In this exercise we look at 6 crystals that contain sulfur. Their effective hole mass, band gap and effective electron mass were calculated with revPBE+D3(BJ), using Quantum ESPRESSO 7.5, and are listed in the table. Before these calculations, the structures had been relaxed with another method, PBE+D3(BJ).

```
crystal           hole mass (mₑ)  band gap (eV)  electron mass (mₑ)
Al4Se3S (P3m1)              0.48          1.289                0.69
GaS (P6_3/mmc)              0.41          1.620                0.59
BiSBr (Pnma)                0.91          1.955                0.39
HgPbS2 (R3m)                0.49          0.476                0.23
InBi3Se3S3 (R3m)            0.58          0.508                0.19
In4Se3S (P3m1)              0.16          0.455                0.09
```

For the band gap, the extremes are BiSBr at 1.955 eV and In4Se3S at 0.455 eV. In most cases, a crystal with a larger band gap also has a larger effective electron mass. Against this tendency, BiSBr has a larger band gap than Al4Se3S (1.955 eV against 1.289 eV) and still a smaller effective electron mass (0.39 mₑ against 0.69 mₑ).